For 8 point defects in crystals that contain nitrogen, the change in volume per atom and distance to the site's neighbours were calculated with MACE-MPA-0, using MACE, and are summarised in the table.

| crystal | crystal structure | defect | change in volume (%) | mean distance to neighbours (Å) |
|---|---|---|---|---|
| In5As2P2N | R3m | 25% Se | 2.18 | 2.7824 |
| SiGeN2O | Cm | 25% Bi | 3.52 | 2.2323 |
| AlIn5N6 | R3 | 16.7% O | 0.93 | 2.2178 |
| VN | NiAs type | Mn-doped, cell of 36 atoms | -0.40 | 2.0217 |
| ScN | rock salt | 25% C | 4.15 | 2.2890 |
| Ta2Nb3CN4 | P3m1 | O-doped, cell of 40 atoms | -0.11 | 2.2787 |
| Y2Sc3N5 | I4/mmm | 20% O | -0.75 | 2.3244 |
| HfNb5N6 | P-6m2 | 5.56% C | 0.33 | 2.2278 |

For the crystals listed, the distance to the site's neighbours shows no clear dependence on the change in volume per atom. For In5As2P2N with 25% Se, a distance to the site's neighbours of 2.7824 Å is obtained, the largest in the table. The smallest, 2.0217 Å, is obtained for Mn-doped VN.